# Computed maximum shift of a host atom, outward shift of the neighbours and defect formation energy for a set of point defects in crystals that contain indium

For 9 point defects in crystals that contain indium we collect here the maximum shift of a host atom, outward shift of the neighbours and defect formation energy, obtained from calculations with MACE-MPA-0 in MACE 0.3.16.

\begin{tabular}{lrrrrr}
\hline
crystal & crystal structure & defect & max. shift of a host atom (Å) & mean outward shift of neighbours (Å) & defect formation energy (eV) \\
\hline
AlGa4In3N8 & Pm & Al-on-Ga antisite (site 2 of 4), cell of 32 atoms & 0.1 & -0.1 & -1.6 \\
Al3In & R-3m & In-on-Al antisite, −1.5\% biaxial strain in the (111) plane, cell of 36 atoms & 0.1 & 0.1 & 0.5 \\
GaIn2Sb3 & P3m1 & In-on-Sb antisite (next to 4 In), cell of 24 atoms & 0.1 & 0.0 & 0.9 \\
LuInAu2 & Heusler & Lu-on-Au antisite, cell of 32 atoms & 0.2 & 0.2 & 1.1 \\
InAs & wurtzite & As vacancy, +2\% biaxial strain in the (0001) plane, cell of 35 atoms & 0.5 & -0.5 & 1.5 \\
AgInTe2 & P-4m2 & Te vacancy, cell of 31 atoms & 0.7 & -0.1 & 1.9 \\
InCuO2 & R-3m & O vacancy, cell of 27 atoms & 0.6 & -0.6 & 4.2 \\
ScInN2 & P3m1 & Sc vacancy, −2\% biaxial strain in the (0001) plane, cell of 35 atoms & 0.9 & 0.4 & 7.1 \\
AlInO3 & C2/m & In vacancy, cell of 29 atoms & 0.3 & 0.2 & 8.4 \\
\hline
\end{tabular}

The defect formation energy and the maximum shift of a host atom broadly go together: where the defect formation energy is higher, the maximum shift of a host atom is usually larger as well. The tendency breaks down for the In vacancy in AlInO3 and the Te vacancy in AgInTe2: the In vacancy in AlInO3 has the higher defect formation energy of the two (8.4 eV against 1.9 eV), yet its maximum shift of a host atom (0.3 Å) is smaller than that of the Te vacancy in AgInTe2 (0.7 Å). Of the crystals in the table, the In vacancy in AlInO3 has the highest defect formation energy, at 8.4 eV, and the Al-on-Ga antisite in AlGa4In3N8 the lowest, at -1.6 eV.